The net spin moments per atom of crystals that contain chromium

The values in the table below are the net spin moments per atom of 13 crystals that contain chromium, calculated with HSE03 using the unnamed plane-wave code. The crystal structures themselves had been relaxed beforehand with PBEsol. Unlike the other columns, the mean atomic mass was not calculated but simply taken from the formula.

| crystal | structure | mean atomic mass (u) | net moment per atom (μB) |
|---|---|---|---|
| CrBO3 | R-3c | 22.16 | 0.6 |
| Ca2TiCrO6 | P4/mmm | 27.60 | 0.2 |
| Cr2O3 | R-3c | 30.40 | 1.2 |
| LiNbCrO4 | P4_322 | 30.83 | 0.6 |
| Cr2FeO4 | spinel | 31.98 | 0.3 |
| NaCr3N | P-4m2 | 38.60 | 0.0 |
| Sr2CrGeO6 | P-3m1 | 39.59 | 0.2 |
| Cs3VCr2F12 | Amm2 | 43.42 | 0.4 |
| Cr3AgN | P-4m2 | 55.57 | 0.0 |
| CrBiO3 | R32 | 61.79 | 0.6 |
| YCrAsS | P4/nmm | 61.97 | 0.0 |
| CrWMoN3 | R32 | 62.30 | 0.5 |
| TaCrN2 | Cm | 65.24 | 0.8 |

The net spin moment per atom and the mean atomic mass do not seem to be connected in any obvious way here.